Results for crystals of space group P4/mmm: elastic constant C12 and volume per atom

The table lists the elastic constant C12 and volume per atom of 19 crystals of space group P4/mmm, calculated with MACE-MPA-0 in MACE. Unlike the other columns, the mean atomic mass is fixed by the formula alone.

| crystal | mean atomic mass (u) | C12 (GPa) | volume per atom (Å³) |
|---|---|---|---|
| NbW3C4 | 87 | 361.50 | 10.774 |
| ZrHf5N6 | 89 | 226.59 | 11.749 |
| SrFe2SnO6 | 41 | 137.95 | 12.012 |
| Fe3Co2Pt | 80 | 102.89 | 12.540 |
| FeCo2Pt | 92 | 161.39 | 12.629 |
| TaCo2Ag | 102 | 115.65 | 13.658 |
| AlInNi2 | 65 | 66.61 | 13.905 |
| YMn2Ge2C | 59 | 97.89 | 14.239 |
| K2TaBiO6 | 56 | 42.02 | 14.285 |
| SrMgO2 | 36 | 54.54 | 14.403 |
| Mn3Al5Ag2 | 52 | 64.88 | 14.577 |
| Al5Ni | 32 | 86.82 | 14.997 |
| Ca3GaN3 | 33 | 39.43 | 16.490 |
| ZrRu2Mo | 97 | 92.17 | 16.490 |
| BaRuSO2 | 60 | 165.25 | 16.901 |
| ErBi2ClO4 | 86 | 86.18 | 17.091 |
| CaMgNb2P4 | 47 | 28.40 | 18.255 |
| Y2PBr2Cl | 67 | 30.74 | 29.349 |
| CsCaI2Cl | 92 | 6.61 | 43.014 |

Sorting by volume per atom shows a tendency: a larger volume per atom is usually paired with a lower elastic constant C12. One exception is BaRuSO2 against AlInNi2: BaRuSO2 has the larger volume per atom (16.901 Å³ against 13.905 Å³), yet its elastic constant C12 is higher (165.25 GPa against 66.61 GPa). Another deviation occurs between ZrRu2Mo and K2TaBiO6. The volume per atom is larger for ZrRu2Mo (16.490 Å³) than for K2TaBiO6 (14.285 Å³), whereas the elastic constant C12 is higher for ZrRu2Mo (92.17 GPa) than for K2TaBiO6 (42.02 GPa). The 3 crystals that contain calcium have a mean elastic constant C12 of 24.81 GPa. The others average 118.32 GPa.